# Point defects in crystals that contain niobium: maximum atomic spin moment, distance to the site's neighbours and change in volume per atom

For 6 point defects in crystals that contain niobium, the maximum atomic spin moment, distance to the site's neighbours and change in volume per atom were computed at the PBE level with VASP 6.6.1. The table gives the results.

```
crystal    crystal structure                                         defect  max. spin moment of an atom (μB)  mean distance to neighbours (Å)  change in volume (%)
NbCo2               I4_1/amd  25% Mn, −1% biaxial strain in the (001) plane                             1.728                            2.368                 1.137
GdNbO4                  C2/c                                        12.5% N                             6.790                            1.988                 0.533
Li2TaNbO6                 R3                     Ni-doped, cell of 40 atoms                             1.127                            2.157                 0.329
TaNbB2O8               I-4m2                      W-doped, cell of 48 atoms                             0.639                            2.072                 0.106
NbMnO4                  Cmmm                     Ti-doped, cell of 24 atoms                             3.891                            1.955                -1.541
KNbO3                    R3m                     Ru-doped, cell of 35 atoms                             1.745                            1.908                -1.827
```

Crystals with a larger change in volume per atom mostly have a larger distance to the site's neighbours as well. GdNbO4 with 12.5% N and Ni-doped Li2TaNbO6 go against this tendency. GdNbO4 with 12.5% N has the larger change in volume per atom (0.533 % against 0.329 %), yet its distance to the site's neighbours, 1.988 Å, is smaller than that of Ni-doped Li2TaNbO6, 2.157 Å. No crystal in the table exceeds the change in volume per atom of NbCo2 with 25% Mn, and none falls below that of Ru-doped KNbO3.